The density of states near the Fermi level and mean nearest-neighbour distance of 7 sheets that contain iodine are collected here. Each value is the result of a calculation with LDA in GPAW.

| crystal | form | DOS within 0.2 eV of the Fermi level (states/eV per atom) | mean nearest-neighbour distance (Å) |
|---|---|---|---|
| VIN | single layer | 0.78 | 2.21 |
| NbIN | single layer | 0.52 | 2.32 |
| TaIN | single layer | 0.48 | 2.32 |
| CrPI | parallel, P over a hollow | 0.66 | 2.45 |
| WPI | single layer | 0.73 | 2.53 |
| SbI2 | single layer | 0.43 | 3.25 |
| LaI2 | single layer | 0.37 | 3.29 |

Crystals with a larger mean nearest-neighbour distance tend to have a lower density of states near the Fermi level. Compare WPI with TaIN. With 2.53 Å against 2.32 Å, WPI has the larger mean nearest-neighbour distance. Its density of states near the Fermi level, however, is higher, at 0.73 states/eV per atom against 0.48 states/eV per atom. At one end of the density of states near the Fermi level column stands VIN with 0.78 states/eV per atom. At the other end stands LaI2 with 0.37 states/eV per atom.